### Calculated minimum direct gap and mean nearest-neighbour distance of crystals that contain fluorine

For 18 crystals that contain fluorine, the minimum direct gap and mean nearest-neighbour distance were computed at the LDA level with GPAW. The results are collected in the table. The mean atomic mass is not a result of the calculations but follows directly from the formula.

```
crystal,mean atomic mass (u),minimum direct gap (eV),mean nearest-neighbour distance (Å)
BaLiF3 (cubic perovskite),40.3,6.58,2.117
Sr2CaF6 (P-3m1),36.6,7.01,2.368
CsTlF3 (Fm-3m),78.9,2.22,2.413
ScF3 (ReO3 type),25.5,6.92,1.982
NaF (P6_3/mmc),21.0,5.54,2.195
SrBrF (P4/nmm),62.2,4.88,2.688
LiF (zinc blende),13.0,7.64,1.850
CdF2 (fluorite),50.1,3.33,2.291
Li2ClF (P4/mmm),17.1,6.11,2.263
CsSnF3 (cubic perovskite),61.7,1.02,2.502
Mg2SnF6 (P-62m),31.3,3.94,2.024
SnF4 (I4/mmm),38.9,3.68,1.929
SrAgTeF (P4/nmm),85.5,1.33,2.644
BaBrF (P4/nmm),78.7,4.56,2.847
PbF2 (fluorite),81.7,4.33,2.511
Cs2RbBiF6 (Fm-3m),67.4,4.70,2.486
CsSrF3 (cubic perovskite),55.5,6.29,2.519
BeF2 (fluorite),15.7,7.82,1.936
```

Where the mean nearest-neighbour distance is larger, the mean atomic mass is, as a rule, higher too. This tendency is not followed by Li2ClF and SnF4. Although Li2ClF has the larger mean nearest-neighbour distance (2.263 Å against 1.929 Å), its mean atomic mass is lower (17.1 u against 38.9 u). A close match in the mean nearest-neighbour distance is found between CdF2 and Li2ClF (2.291 Å and 2.263 Å). Their mean atomic masses, 50.1 u and 17.1 u, are clearly apart.